Point defects in crystals that contain selenium: distance to the site's neighbours and change in volume per atom

Calculations with SevenNet-l3i5+D3(BJ) in SevenNet gave the distance to the site's neighbours and change in volume per atom shown here. The set covers 10 point defects in crystals that contain selenium.

```json
[
  {"crystal": "HgCdSe2", "crystal structure": "P-4m2", "defect": "6.25% Bi", "mean distance to neighbours (Å)": 2.834, "change in volume (%)": 1.63},
  {"crystal": "Ga3InSe2S2", "crystal structure": "P3m1", "defect": "Sn-doped, cell of 32 atoms", "mean distance to neighbours (Å)": 2.614, "change in volume (%)": 0.93},
  {"crystal": "ZnSe", "crystal structure": "wurtzite", "defect": "Bi-doped, +0.75% biaxial strain in the (0001) plane, cell of 36 atoms", "mean distance to neighbours (Å)": 2.632, "change in volume (%)": 0.92},
  {"crystal": "InSe", "crystal structure": "P-6m2", "defect": "6.25% Y", "mean distance to neighbours (Å)": 2.808, "change in volume (%)": 0.77},
  {"crystal": "Ga3InSeS3", "crystal structure": "P3m1", "defect": "As-doped, cell of 32 atoms", "mean distance to neighbours (Å)": 2.408, "change in volume (%)": 0.29},
  {"crystal": "GaInSe2", "crystal structure": "P-6m2", "defect": "12.5% Ge", "mean distance to neighbours (Å)": 2.525, "change in volume (%)": -0.12},
  {"crystal": "Se", "crystal structure": "P3_121", "defect": "S-doped, cell of 27 atoms", "mean distance to neighbours (Å)": 2.285, "change in volume (%)": -0.43},
  {"crystal": "SnSe2", "crystal structure": "CdI2 type", "defect": "Ge-doped, cell of 27 atoms", "mean distance to neighbours (Å)": 2.608, "change in volume (%)": -1.13},
  {"crystal": "Mo2TeSe3", "crystal structure": "Pmm2", "defect": "16.7% As", "mean distance to neighbours (Å)": 2.553, "change in volume (%)": -1.22},
  {"crystal": "SiSe2", "crystal structure": "Ibam", "defect": "12.5% B", "mean distance to neighbours (Å)": 2.084, "change in volume (%)": -3.37}
]
```

Top of the range in distance to the site's neighbours: HgCdSe2 with 6.25% Bi, 2.834 Å. Bottom: SiSe2 with 12.5% B, 2.084 Å. In most cases, where the distance to the site's neighbours is larger, the change in volume per atom is larger. Compare Ge-doped SnSe2 and As-doped Ga3InSeS3. Ge-doped SnSe2 has the larger distance to the site's neighbours, 2.608 Å against 2.408 Å. Its change in volume per atom, -1.13 %, is still smaller than the 0.29 % of As-doped Ga3InSeS3. Distance to the site's neighbours: 2.632 Å for Bi-doped ZnSe, 2.608 Å for Ge-doped SnSe2. Change in volume per atom: 0.92 % and -1.13 %. Close in the first, clearly apart in the second.